## Crystals that contain barium: formation energy, density and volume per atom

The table below lists formation energy, density and volume per atom for 8 crystals that contain barium. These are calculated values, obtained with PBE using VASP. The mean atomic mass is listed for reference. It is fixed by the formula rather than computed. As is usual for PBE, the volumes here are probably slightly too large and the densities slightly too low.

```
crystal     structure  formation energy (eV/atom)  mean atomic mass (u)  density (g/cm³)  volume per atom (Å³)
Ba2Pd4Sb3P       P4mm                     −0.6944                   110              7.3                25.007
Ba2AgAuP2       P-6m2                     −0.8170                   107              6.7                26.547
BaNaSnBiO6      F-43m                     −1.5815                    58              6.5                14.830
Ba4SrO5        I4/mmm                     −2.5123                    72              5.6                21.320
BaCu2PI          I4mm                     −0.6739                    84              5.5                25.534
BaSrZn2Ge2      P-6m2                     −0.4960                    83              5.2                26.765
Ba2ZrTiS6        Pmm2                     −1.6995                    61              4.1                24.420
BaLaAl8          Cmmm                     −0.2912                    49              3.6                22.519
```

On the whole, the mean atomic mass rises along with the volume per atom: where the volume per atom is larger, the mean atomic mass is usually higher too. The trend does not hold everywhere. BaSrZn2Ge2 has a larger volume per atom than Ba2Pd4Sb3P (26.765 Å³ vs. 25.007 Å³), and still its mean atomic mass (83 u) is lower than that of Ba2Pd4Sb3P (110 u). Of all the entries, BaSrZn2Ge2 comes out with the largest volume per atom (26.765 Å³) and BaNaSnBiO6 with the smallest (14.830 Å³).